# Calculated formation energy, density and mean nearest-neighbour distance of crystals of three elements

For 11 crystals of three elements, the formation energy, density and mean nearest-neighbour distance were calculated with PBE+D3(BJ). The calculations were performed with VASP, and the results are collected in the table. The mean atomic mass is given for reference and is derived from the chemical formula alone.

```
crystal          formation energy (eV/atom)  density (g/cm³)  mean nearest-neighbour distance (Å)  mean atomic mass (u)
PTeBr (P-6m2)                          0.33             5.57                                2.887                 79.49
WMoTe4 (P2_1/m)                       -0.16             8.95                                2.738                131.70
VSnTe4 (P2/m)                         -0.19             6.84                                2.730                113.34
VPt2Te6 (C2/m)                        -0.31             9.04                                2.698                134.08
GeSnSe4 (C2)                          -0.24             5.90                                2.629                 84.54
ScNbSe4 (P2/m)                        -1.09             5.64                                2.595                 75.62
Mo2TeS3 (P-3m1)                       -0.77             6.10                                2.458                 69.28
Ta2SeS4 (C2/m)                        -0.85             6.75                                2.433                 81.30
GaSbP2 (P3m1)                          0.06             4.20                                2.431                 63.36
GaAuCl4 (Cmmm)                        -0.67             4.74                                2.430                 68.08
NbSbC2 (P6_3mc)                        0.73             5.66                                2.097                 59.67
```

In general, a higher mean atomic mass is accompanied by a larger mean nearest-neighbour distance. One deviation from the trend is found when VPt2Te6 is compared with PTeBr: with a higher mean atomic mass (134.08 u against 79.49 u), VPt2Te6 nevertheless has a mean nearest-neighbour distance that is smaller (2.698 Å against 2.887 Å). With 2.887 Å, PTeBr has the largest mean nearest-neighbour distance of all crystals in the table, whereas the mean nearest-neighbour distance of NbSbC2 is smallest, at 2.097 Å.